For 12 palladium-doped crystals that contain platinum, the distance to the site's neighbours, change in volume per atom and substitution energy were computed with MACE-MPA-0 using MACE, and the results are collected in the following table.

```
crystal   crystal structure                                                             defect  mean distance to neighbours (Å)  change in volume (%)  substitution energy (eV)
NiPtSi2              Pmc2_1                                         Pd-doped, cell of 32 atoms                            2.619                 1.252                       0.0
Fe6NiPt               Fm-3m                                         Pd-doped, cell of 32 atoms                            2.664                 1.172                      -0.1
NiPtSi                 Imm2  Pd-doped, +3% biaxial strain in the (110) plane, cell of 24 atoms                            2.677                 1.089                      -0.2
Cu3Pt            Cu3Au type                                         Pd-doped, cell of 32 atoms                            2.676                 0.850                       0.1
PtRu2                   R32                                         Pd-doped, cell of 24 atoms                            2.754                 0.597                       0.5
Ag3Pt            Cu3Au type                                         Pd-doped, cell of 32 atoms                            2.900                 0.017                      -0.2
AlPt3                P4/mbm                                         Pd-doped, cell of 32 atoms                            2.756                -0.044                       0.1
ZnPtSn2               P-3m1                                         Pd-doped, cell of 36 atoms                            2.728                -0.068                       0.3
Al6NiPt3               P3m1                                         Pd-doped, cell of 30 atoms                            2.712                -0.074                       0.6
Pt                      hcp                                         Pd-doped, cell of 36 atoms                            2.818                -0.120                      -0.1
Al2NiPt              I4/mmm                                         Pd-doped, cell of 32 atoms                            2.779                -0.204                       0.4
Pt2Si                  P31m                                         Pd-doped, cell of 27 atoms                            2.828                -0.325                      -0.3
```

The substitution energies and distances to the site's neighbours in the table show no consistent connection. A mean substitution energy of 0.4 eV is obtained for the 3 crystals that contain aluminium, compared with 0.0 eV for the others. Of the crystals listed, Pd-doped Al6NiPt3 has the highest substitution energy, 0.6 eV, and Pd-doped Pt2Si has the lowest substitution energy, -0.3 eV.